Below, 11 crystals of space group R3m are compared by their band gap, transverse speed of sound, elastic constant C33 and elastic constant C12. Every entry is a calculated result, obtained with PBEsol in Quantum ESPRESSO 7.5. Calculations with PBEsol usually give band gaps smaller than measured.

<table>
<tr><th>crystal</th><th>band gap (eV)</th><th>transverse speed of sound (km/s)</th><th>C33 (GPa)</th><th>C12 (GPa)</th></tr>
<tr><td>Y2ScGaN4</td><td>0.502</td><td>3.7</td><td>361.0</td><td>139</td></tr>
<tr><td>ZnBeS2</td><td>2.678</td><td>3.6</td><td>179.6</td><td>54</td></tr>
<tr><td>Al4As3P</td><td>1.260</td><td>3.5</td><td>147.1</td><td>49</td></tr>
<tr><td>ZnBeSe2</td><td>2.232</td><td>2.8</td><td>145.8</td><td>45</td></tr>
<tr><td>HfGeO3</td><td>3.556</td><td>2.6</td><td>128.0</td><td>140</td></tr>
<tr><td>ZnAlSbS</td><td>0.000</td><td>2.6</td><td>117.8</td><td>37</td></tr>
<tr><td>BaPH</td><td>0.605</td><td>2.2</td><td>46.8</td><td>25</td></tr>
<tr><td>NbCu3Te3Se</td><td>0.802</td><td>2.0</td><td>60.5</td><td>26</td></tr>
<tr><td>AlHgSbSe</td><td>0.000</td><td>1.9</td><td>96.1</td><td>34</td></tr>
<tr><td>MgHgS2</td><td>0.657</td><td>1.8</td><td>86.3</td><td>50</td></tr>
<tr><td>CdHgS2</td><td>0.000</td><td>1.6</td><td>92.9</td><td>50</td></tr>
</table>

The table shows a tendency for the elastic constant C12 to grow as the elastic constant C33 grows. The tendency does not hold for ZnAlSbS and MgHgS2: ZnAlSbS has the higher elastic constant C33, 117.8 GPa against 86.3 GPa, but a lower elastic constant C12, 37 GPa against 50 GPa. The elastic constant C12 ranges from 25 GPa for BaPH to 140 GPa for HfGeO3.